Listed here are 8 crystals of two elements, each with its formation energy, volume per atom, elastic constant C11 and density of states near the Fermi level as calculated in the unnamed code at the r2SCAN level.

| crystal | formation energy (eV/atom) | volume per atom (Å³) | C11 (GPa) | DOS within 0.2 eV of the Fermi level (states/eV per atom) |
|---|---|---|---|---|
| TiB2 (P6/mmm) | -1.121 | 8.5 | 679 | 0.13 |
| LuB2 (P6/mmm) | -0.778 | 11.1 | 442 | 0.26 |
| Cr2Al (I4/mmm) | 0.032 | 12.4 | 376 | 0.78 |
| CuIr2 (I4/mcm) | 0.408 | 13.6 | 345 | 1.19 |
| ThCo2 (cubic Laves) | 0.001 | 15.4 | 195 | 1.16 |
| AuSi (NiAs type) | 0.212 | 17.9 | 150 | 0.37 |
| Cd2Ge (antifluorite) | 0.091 | 23.2 | 72 | 0.21 |
| Ge3Sn5 (P-43m) | 0.042 | 30.4 | 81 | 0.03 |

Of all the crystals in the table, TiB2 has the highest elastic constant C11 at 679 GPa, while Cd2Ge has the lowest at 72 GPa. On the whole, the volume per atom runs against the elastic constant C11: where the elastic constant C11 is higher, the volume per atom tends to be smaller. The tendency does not hold for Ge3Sn5 and Cd2Ge. Although the elastic constant C11 of Ge3Sn5 is higher (81 GPa against 72 GPa), its volume per atom is larger than that of Cd2Ge (30.4 Å³ against 23.2 Å³).